This section turns to 9 carbon vacancies in crystals that contain carbon, whose maximum gap near the Fermi level, outward shift of the neighbours and defect formation energy were computed with PBEsol as implemented in GPAW and are listed in the table that follows.

| crystal | crystal structure | defect | max. gap near the Fermi level (eV) | mean outward shift of neighbours (Å) | defect formation energy (eV) |
|---|---|---|---|---|---|
| C | C2/m | C vacancy (site 3 of 4), cell of 31 atoms | 1.66 | 0.10 | 5.883 |
| In2CS | R3m | C vacancy, cell of 27 atoms | 0.83 | 0.01 | -0.767 |
| TiSiC2 | R3m | C vacancy (next to 1 Si and 3 Ti), cell of 27 atoms | 0.47 | -0.03 | 1.196 |
| SiC | wurtzite | C vacancy, cell of 35 atoms | 1.43 | -0.03 | 4.535 |
| Si5SnC6 | Pm | C vacancy (site 5 of 6), cell of 23 atoms | 0.84 | -0.04 | 1.304 |
| Si2GeSnC4 | Pm | C vacancy (next to 1 Ge, 1 Si and 2 Sn), cell of 31 atoms | 0.77 | -0.07 | 0.980 |
| SiSnC2 | P3m1 | C vacancy (next to 1 Si and 3 Sn), cell of 35 atoms | 0.75 | -0.10 | 1.025 |
| SiC5 | P3m1 | C vacancy (site 2 of 5), +0.75% biaxial strain in the (0001) plane, cell of 53 atoms | 0.33 | -0.40 | 0.575 |
| AlInTeC | R3m | C vacancy, cell of 27 atoms | 0.75 | -0.74 | -0.189 |

On the whole, crystals with a larger outward shift of the neighbours also tend to have a larger maximum gap near the Fermi level, although the tendency is not without exceptions. The C vacancy in TiSiC2 runs against this tendency: its outward shift of the neighbours of -0.03 Å is larger than that of the C vacancy in Si2GeSnC4 (-0.07 Å), yet its maximum gap near the Fermi level, 0.47 eV, is smaller than the 0.77 eV found for the C vacancy in Si2GeSnC4. The largest outward shift of the neighbours in the table is found for the C vacancy in C, namely 0.10 Å, and the smallest for the C vacancy in AlInTeC, namely -0.74 Å. All defects are treated as neutral, with their energies given for the exchange of atoms with the pure elements.